# Selected crystals of space group Pa-3: calculated density and lattice parameter a

The table lists the density and lattice parameter a of 6 crystals of space group Pa-3, calculated with HISS in the unnamed code. The column of mean atomic mass is obtained directly from the composition.

```
crystal  density (g/cm³)  mean atomic mass (u)  a (Å)
PtN2                13.8                 74.36   4.76
PtBi2               13.5                204.35   6.70
PtSb2               10.9                146.20   6.44
PtSe2               10.2                117.67   6.12
PdSe2                7.4                 88.12   6.20
MgO2                 3.4                 18.77   4.81
```

Of the crystals listed, PtBi2 has the largest lattice parameter a (6.70 Å) and PtN2 the smallest (4.76 Å). A higher mean atomic mass mostly goes with a larger lattice parameter a in these crystals. Counter to this, PtN2 combines a higher mean atomic mass than MgO2 (74.36 u against 18.77 u) with a smaller lattice parameter a (4.76 Å against 4.81 Å).